We ran r2SCAN calculations in the unnamed plane-wave code for 8 films with (001) faces that contain nitrogen. The table shows the resulting mean nearest-neighbour distance and ionisation energy.

```
crystal           crystal structure                     film  mean nearest-neighbour distance (Å)  ionisation energy (eV)
GeN2(001)                      Pa-3                    4.7 Å                                1.616                   5.303
Ca2PN3(001)                    Cmce                   16.8 Å                                1.886                   4.249
Ca2VN3(001)                    C2/c                   17.2 Å                                1.981                   4.592
YSc2N3(001)                    Cmcm                   11.7 Å                                2.214                   3.408
ScN(001)                  rock salt                   20.3 Å                                2.220                   3.704
Sr2NF(001)                    Fd-3m                    5.3 Å                                2.483                   2.322
Sr10N5Cl2F3(001)                  –  13 Å, Cl at the surface                                2.572                   3.279
Sr10Br2N5F3(001)                  –  13 Å, Br at the surface                                2.585                   3.911
```

The largest mean nearest-neighbour distance in the table belongs to Sr10Br2N5F3(001), at 2.585 Å. The smallest belongs to GeN2(001), at 1.616 Å. In this table, the mean nearest-neighbour distance tends to drop as the ionisation energy rises. Compare Sr10Br2N5F3(001) (ionisation energy 3.911 eV, mean nearest-neighbour distance 2.585 Å) with YSc2N3(001) (ionisation energy 3.408 eV, mean nearest-neighbour distance 2.214 Å). Here the crystal with the higher ionisation energy has the larger mean nearest-neighbour distance.